### Crystals of space group P4/mmm: maximum zone-centre phonon frequency without LO shift, elastic constant C33, transverse speed of sound and bulk modulus

The maximum zone-centre phonon frequency without LO shift, elastic constant C33, transverse speed of sound and bulk modulus given here for 12 crystals of space group P4/mmm are computed values. They come from PET-OMAD-S calculations carried out with UPET.

| crystal | max. phonon at Γ, no LO shift (cm⁻¹) | C33 (GPa) | transverse speed of sound (km/s) | bulk modulus (GPa) |
|---|---|---|---|---|
| Li6MgZn | 377.3 | 22.86 | 2.31 | 20.8 |
| CsAg4Se3 | 155.4 | 40.16 | 1.20 | 34.1 |
| InAu2Bi3 | 95.5 | 74.08 | 0.80 | 66.1 |
| LuYIn6 | 160.1 | 90.26 | 1.73 | 61.3 |
| MgZr2IN3 | 646.5 | 143.65 | 3.17 | 109.6 |
| Ta2Al5Ag | 320.2 | 213.25 | 3.06 | 134.3 |
| Ta2Al5Cu | 346.2 | 227.58 | 3.23 | 125.9 |
| TiTaMo2 | 278.8 | 255.99 | 1.71 | 183.4 |
| AlCuPt2 | 259.7 | 259.01 | 2.40 | 198.7 |
| Sr2VInO6 | 819.1 | 276.45 | 3.50 | 148.6 |
| Ta5W4Mo | 218.9 | 312.69 | 1.83 | 229.2 |
| TiRu6W | 232.7 | 381.27 | 3.15 | 278.8 |

- The transverse speed of sound of Sr2VInO6 is the highest in this set, at 3.50 km/s. At the other end, InAu2Bi3 has a transverse speed of sound of 0.80 km/s.
- Crystals with a higher transverse speed of sound tend to have a higher maximum zone-centre phonon frequency without LO shift. The trend is not strict.
- Compare TiRu6W with Li6MgZn. The transverse speed of sound is 3.15 km/s for TiRu6W and 2.31 km/s for Li6MgZn. The maximum zone-centre phonon frequency without LO shift, however, is 232.7 cm⁻¹ for TiRu6W and 377.3 cm⁻¹ for Li6MgZn, so that of TiRu6W is lower.